We calculated the band gaps of 15 crystals that contain oxygen with LDA, using ABINIT, and list them in the table. Before these calculations, the structures were relaxed with PBE+D3(BJ), which is not the method used for the values themselves. The mean atomic mass listed here follows from the formula and is not an outcome of the calculations.

```
crystal   structure  band gap (eV)  mean atomic mass (u)
ZrP2H2O6      P-3m1            4.2                  22.8
ZrMoTeO8       P3m1            3.0                  40.3
Si2CO2        I-4m2            2.6                  20.0
SeO3           C2/m            2.0                  31.7
TeO3           C2/m            1.9                  43.9
V2O5            P-1            1.8                  26.0
MgSnO2         P4mm            1.5                  43.8
ZnSnO2         P4mm            1.4                  54.0
MoSnTeO8       P3m1            1.4                  42.8
SnO          Pmn2_1            1.2                  67.4
PtO2         P6_3mc            1.2                  75.7
WO2             R3m            1.0                  71.9
Ti2CO2        I-4m2            0.8                  27.9
CuSnO2         P4mm            0.0                  53.6
Pb2CO2        I-4m2            0.0                  91.7
```

On the whole, the mean atomic mass is lower where the band gap is larger, although the rule is not strict. Not every pair fits, however. Compared with Ti2CO2, TeO3 has the larger band gap, 1.9 eV against 0.8 eV, and still its mean atomic mass of 43.9 u is higher than the 27.9 u of Ti2CO2.

With LDA, band gaps generally come out smaller than measured, so these values should be read with that in mind. Whether each of these crystals can be made is not something these calculations can decide, and some of them have so far existed only on paper.